Below are 10 films with (10-10) faces with their mean nearest-neighbour distance, surface energy and work function. The values come from calculations with r2SCAN, run in VASP.

| crystal | crystal structure | film | mean nearest-neighbour distance (Å) | surface energy (J/m²) | work function (eV) |
|---|---|---|---|---|---|
| TaCo2(10-10) | P6_3/mmc | 4.1 Å | 2.383 | 3.018 | 4.10 |
| PdIr5(10-10) | P-3m1 | 4.7 Å | 2.580 | 2.804 | 5.30 |
| Sc2Al(10-10) | P6_3/mmc | 16.8 Å | 2.887 | 1.510 | 3.70 |
| ZnGeN2(10-10) | R-3m | 5.1 Å | 1.921 | 1.490 | 5.49 |
| InAgO2(10-10) | R-3m | 5.7 Å | 2.036 | 1.353 | 5.60 |
| CoCuSn2(10-10) | P-3m1 | 10.3 Å | 2.536 | 1.173 | 4.38 |
| CaAs(10-10) | P-62m | 11.3 Å | 2.797 | 0.973 | 3.21 |
| Na3P(10-10) | P6_3/mmc | 12.8 Å | 2.747 | 0.911 | 2.99 |
| KSnAs(10-10) | P6_3mc | 10.7 Å | 2.884 | 0.635 | 3.07 |
| NiCuSb2(10-10) | P-3m1 | 3.5 Å | 2.533 | 0.591 | 4.88 |

The mean nearest-neighbour distance and the work function tend to move in opposite directions. A larger mean nearest-neighbour distance mostly goes with a smaller work function. One exception is PdIr5(10-10). It has a larger mean nearest-neighbour distance than TaCo2(10-10) (2.580 Å against 2.383 Å), but a larger work function (5.30 eV against 4.10 eV). The largest value of the mean nearest-neighbour distance is 2.887 Å, for Sc2Al(10-10). The smallest is 1.921 Å, for ZnGeN2(10-10).